### Tabulated lattice parameter a and formation energy of crystals of space group Pmm2 that contain phosphorus

Calculations with PET-OMat-S in UPET 0.3.1 provided the lattice parameter a and formation energy of 8 crystals of space group Pmm2 that contain phosphorus, which are listed in the table below.

| crystal | a (Å) | formation energy (eV/atom) |
|---|---|---|
| In4SbAs2P | 4.414 | −0.187 |
| GaInSbP | 4.261 | −0.154 |
| GaInBiP | 4.176 | −0.049 |
| AlIn5P6 | 4.154 | −0.292 |
| AlGaSbP | 4.134 | −0.265 |
| GaInAsP | 4.113 | −0.277 |
| Na4Cr4As3P | 4.102 | −0.273 |
| TaNb3P4 | 3.334 | −0.975 |

With −0.049 eV/atom, the formation energy of GaInBiP is the highest in the table. That of TaNb3P4, −0.975 eV/atom, is the lowest. The table shows a tendency for the formation energy to be higher in crystals whose lattice parameter a is larger. One counterexample is In4SbAs2P, whose lattice parameter a of 4.414 Å is larger than that of GaInBiP (4.176 Å). Its formation energy of −0.187 eV/atom is nevertheless lower than the −0.049 eV/atom found for GaInBiP. Likewise, AlIn5P6 has a larger lattice parameter a than Na4Cr4As3P (4.154 Å versus 4.102 Å), while its formation energy is lower, at −0.292 eV/atom against −0.273 eV/atom. The 5 crystals that contain indium have a mean formation energy of −0.192 eV/atom, while the others average −0.504 eV/atom. Along GaInAsP −0.277 eV/atom, GaInSbP −0.154 eV/atom, GaInBiP −0.049 eV/atom, where only one element changes down its group, the formation energy increases throughout.